This table gives ionisation energy, band gap and electron affinity for 9 films that contain oxygen. None of these values are measured. They come from WC calculations carried out in GPAW. Before these calculations, the structures were relaxed with a different method, r2SCAN.

```
crystal      crystal structure    film  ionisation energy (eV)  band gap (eV)  electron affinity (eV)
HfO2(010)               Pca2_1  15.0 Å                    7.09          3.680                   3.406
SnSiO4(010)           P2_12_12   9.8 Å                    6.90          1.758                   5.147
MgGeO3(001)               Pnma   9.9 Å                    6.79          1.973                   4.818
TiO2(001)                 Pnma  18.1 Å                    6.58          2.483                   4.095
TiWO5(100)              Pmn2_1   9.4 Å                    6.56          0.968                   5.594
CaWO4(101)              I4_1/a   9.5 Å                    6.05          4.112                   1.936
Hf2N2O(101)             I4/mmm  11.2 Å                    5.12          2.175                   2.947
MgZnO2(010)             Pmc2_1  16.8 Å                    5.05          1.665                   3.389
RbO(100)                  Immm   4.2 Å                    1.91          1.017                   0.892
```

Crystals with a higher ionisation energy mostly have a larger electron affinity as well, though this is a tendency and not a strict rule. The trend does not hold for HfO2(010) and TiWO5(100). The ionisation energy is 7.09 eV for HfO2(010) and 6.56 eV for TiWO5(100), while the electron affinity is 3.406 eV and 5.594 eV respectively, so the electron affinity of HfO2(010) is smaller. CaWO4(101) is a further exception. Its ionisation energy is higher than that of MgZnO2(010) (6.05 eV against 5.05 eV), yet its electron affinity is smaller than that of MgZnO2(010) (1.936 eV against 3.389 eV). The electron affinity ranges from 0.892 eV for RbO(100) to 5.594 eV for TiWO5(100).